The table holds calculated volumes per atom. It covers 18 crystals of space group I-4m2. The calculations used MACE-MPA-0 in MACE. Mean atomic mass comes from the chemical formula alone, not from the calculations.

```
crystal    mean atomic mass (u)  volume per atom (Å³)
Mg2Cu3O5                   31.9                  11.9
Hf2WSiO8                   58.1                  12.1
Hf2SiSnO8                  52.6                  12.3
HfVO4                      48.9                  12.8
LaNbGe2O8                  42.1                  13.1
AlCuAg2                    76.6                  15.6
K2TiPbO4                   49.7                  16.1
CaCoAgAs2                  71.3                  19.2
SrNiAgAs2                  80.8                  20.4
CaCdCoAs2                  72.3                  20.5
In3SbN2                    82.4                  21.4
GeP2Se4                    64.4                  21.8
Y2GeS4                     54.1                  23.9
GeBiSbS4                   75.9                  24.1
AlIn2Sb2N                  85.7                  26.1
TiSnSe4                    80.4                  29.1
PbSb                      164.5                  31.3
In3Sb2As                  110.5                  33.9
```

The mean atomic mass and the volume per atom tend to rise together. A higher mean atomic mass usually comes with a larger volume per atom. An exception: AlCuAg2 has a higher mean atomic mass than Y2GeS4 (76.6 u against 54.1 u). Its volume per atom is smaller all the same (15.6 Å³ against 23.9 Å³). The volume per atom is largest for In3Sb2As, 33.9 Å³, and smallest for Mg2Cu3O5, 11.9 Å³.